## Minimum direct gaps of crystals of four elements

For 18 crystals of four elements, the table gives minimum direct gaps as calculated with MS2 in GPAW. All structures come from an earlier relaxation with r2SCAN, a different method. The column of mean atomic mass follows from the formula alone.

| crystal | minimum direct gap (eV) | mean atomic mass (u) |
|---|---|---|
| Na3ScBr4F2 (I4/mmm) | 4.249 | 47 |
| CsScTl2F6 (I4/m) | 4.177 | 70 |
| Sc2GeSnO7 (Cm) | 4.037 | 36 |
| LaYSc2O6 (P-3m1) | 3.611 | 41 |
| Sc2AlGaO6 (Cm) | 3.147 | 28 |
| HfTiPb2O6 (R3m) | 2.840 | 74 |
| AgCSN (R3m) | 2.788 | 41 |
| TiSi2GeO8 (Imm2) | 2.291 | 25 |
| Al3Ga3As2P4 (Pmm2) | 1.814 | 47 |
| AlGaCu2O4 (C2/m) | 1.503 | 36 |
| AlIn2AsP2 (I-4m2) | 1.312 | 66 |
| SrAl2SnO6 (I-42m) | 1.258 | 36 |
| YScAlN3 (Cm) | 1.219 | 34 |
| InCdS2Cl (P2/m) | 1.077 | 65 |
| AlGaInAs3 (Imm2) | 0.927 | 73 |
| NaGeNO (R3m) | 0.846 | 31 |
| Sc2GeTe2Se2 (I-4m2) | 0.572 | 82 |
| Zn5Hg3SeS7 (P3m1) | 0.564 | 77 |

Of the crystals in the table, Na3ScBr4F2 has the largest minimum direct gap, 4.249 eV, and Zn5Hg3SeS7 the smallest minimum direct gap, 0.564 eV. Across the table, the mean atomic mass and the minimum direct gap vary without a clear connection. A clear contrast appears between HfTiPb2O6 and AlGaInAs3: nearly equal in mean atomic mass (74 u, 73 u), they differ in minimum direct gap (2.840 eV, 0.927 eV).